### Table of maximum atomic spin moment and gap between filled and empty levels for point defects in crystals that contain nitrogen

For 8 point defects in crystals that contain nitrogen, I calculated the maximum atomic spin moment and gap between filled and empty levels with AM05 in SIESTA 5.4.2, and the results are in the table below. All structures had been relaxed beforehand with r2SCAN.

| crystal | crystal structure | defect | max. spin moment of an atom (μB) | gap between filled and empty levels (eV) |
|---|---|---|---|---|
| Li2PNO2 | Cmc2_1 | 12.5% C | 0.653 | 0.920 |
| Al2Ga3InN6 | Pm | Ga vacancy (site 1 of 3), cell of 23 atoms | 0.604 | 0.000 |
| ScInN2 | Pmn2_1 | C-doped, cell of 32 atoms | 0.551 | 0.196 |
| Si3Ge3N8 | P-6 | C-doped, cell of 28 atoms | 0.527 | 0.192 |
| Al2GaInN4 | P-42m | Ga vacancy, cell of 31 atoms | 0.521 | 0.000 |
| Sr6GaN5 | P6_3/mcm | C-doped, cell of 24 atoms | 0.521 | 0.177 |
| Si2N2O | Cmc2_1 | N vacancy, cell of 29 atoms | 0.336 | 0.467 |
| Si5GeN8 | I-4 | N vacancy (next to 1 Ge and 2 Si), cell of 27 atoms | 0.303 | 0.038 |

For these crystals, the gap between filled and empty levels does not follow the maximum atomic spin moment in any obvious way. A mean gap between filled and empty levels of 0.059 eV holds for the 3 crystals that contain gallium, compared with 0.363 eV for the others.